### A table of work function and surface energy for films that contain indium

Using PBEsol in GPAW 26.7.0, we calculated the work function and surface energy of 7 films that contain indium, and the results are listed below.

<table>
<tr><th>crystal</th><th>crystal structure</th><th>film</th><th>work function (eV)</th><th>surface energy (J/m²)</th></tr>
<tr><td>GaInBi2(001)</td><td>P-4m2</td><td>19.2 Å</td><td>4.34</td><td>0.29</td></tr>
<tr><td>InAgBi(100)</td><td>Imm2</td><td>8.0 Å</td><td>4.10</td><td>0.42</td></tr>
<tr><td>InSn(010)</td><td>C2/m</td><td>5.1 Å</td><td>4.13</td><td>0.48</td></tr>
<tr><td>InCd(110)</td><td>P4/nmm</td><td>6.7 Å</td><td>4.19</td><td>0.56</td></tr>
<tr><td>Al2In(11-20)</td><td>CdI2 type</td><td>6.0 Å</td><td>4.18</td><td>0.68</td></tr>
<tr><td>Li3In2(10-11)</td><td>R-3m</td><td>7.8 Å</td><td>3.24</td><td>0.77</td></tr>
<tr><td>LiIn2Ru(110)</td><td>Heusler</td><td>11.4 Å</td><td>4.26</td><td>1.09</td></tr>
</table>

At the top end of the work function range sits GaInBi2(001) with 4.34 eV, and at the bottom end sits Li3In2(10-11) with 3.24 eV. Knowing the work function of a crystal in this set tells you little about its surface energy.